# Results for films with (110) faces that contain silver: surface energy, work function, density of states near the Fermi level and mean nearest-neighbour distance

In the table that follows, 19 films with (110) faces that contain silver are listed together with their surface energy, work function, density of states near the Fermi level and mean nearest-neighbour distance. These values were not measured but calculated, with PBEsol in the unnamed plane-wave code.

```
crystal        crystal structure    film  surface energy (J/m²)  work function (eV)  DOS within 0.2 eV of the Fermi level (states/eV per atom)  mean nearest-neighbour distance (Å)
Ti2CuAg(110)                P4mm   6.7 Å                  1.947               4.327                                                       1.12                                 2.61
AlCoAg(110)                 I4mm  10.2 Å                  1.755               4.692                                                       0.73                                 2.45
Zr4AgAu(110)              P4/mmm   4.6 Å                  1.755               4.027                                                       1.38                                 2.83
Ti4Al5Ag(110)             P4/mmm   8.0 Å                  1.714               4.221                                                       0.89                                 2.75
Al2CoAg(110)              P4/mmm   4.0 Å                  1.689               4.597                                                       0.68                                 2.50
TiAl2Ag(110)              P4/mmm   8.1 Å                  1.522               4.338                                                       0.68                                 2.75
TiAlAg2(110)              P4/mmm   4.2 Å                  1.361               4.305                                                       0.83                                 2.66
ZrAg5(110)                P4/mmm   8.3 Å                  1.318               4.121                                                       0.61                                 2.84
Sc5NiAg4(110)             P4/mmm   6.9 Å                  1.281               3.511                                                       1.02                                 2.77
AgAu5(110)                  C2/m   5.4 Å                  1.268               5.080                                                       0.26                                 2.72
Ag8Au(110)                I4/mmm  12.2 Å                  1.156               4.388                                                       0.31                                 2.85
LaAg2(110)                  Imma   8.0 Å                  1.099               3.353                                                       0.90                                 2.86
Al2CuAg(110)                Pmmm  10.2 Å                  1.091               4.476                                                       0.37                                 2.59
TaAgS3(110)                 Cmcm  13.0 Å                  0.920               5.312                                                       0.06                                 2.44
Li2CdAg(110)               F-43m   9.1 Å                  0.851               3.833                                                       0.53                                 2.74
SrAg2(110)                  Imma   4.0 Å                  0.837               2.933                                                       0.37                                 2.84
In4CuAg(110)                Cmme   9.4 Å                  0.655               4.133                                                       0.42                                 2.70
Ag4TeSe5(110)               I4/m   6.2 Å                  0.511               5.178                                                       0.59                                 2.64
SrZn2Ag(110)              P4/mmm   4.9 Å                  0.494               3.110                                                       0.57                                 2.80
```

In most cases, a crystal with a higher density of states near the Fermi level than another also had a higher surface energy. One exception was Ag4TeSe5(110): its density of states near the Fermi level was higher than that of AgAu5(110) (0.59 states/eV per atom against 0.26 states/eV per atom), yet its surface energy, 0.511 J/m², was lower than the 1.268 J/m² of AgAu5(110). The crystals Ti4Al5Ag(110) and LaAg2(110) had nearly the same density of states near the Fermi level, 0.89 states/eV per atom and 0.90 states/eV per atom, but clearly different values of the surface energy: 1.714 J/m² and 1.099 J/m². The 4 crystals that contain titanium had a mean surface energy of 1.636 J/m², the others one of 1.112 J/m². The surface energy ranged from 0.494 J/m² for SrZn2Ag(110) to 1.947 J/m² for Ti2CuAg(110).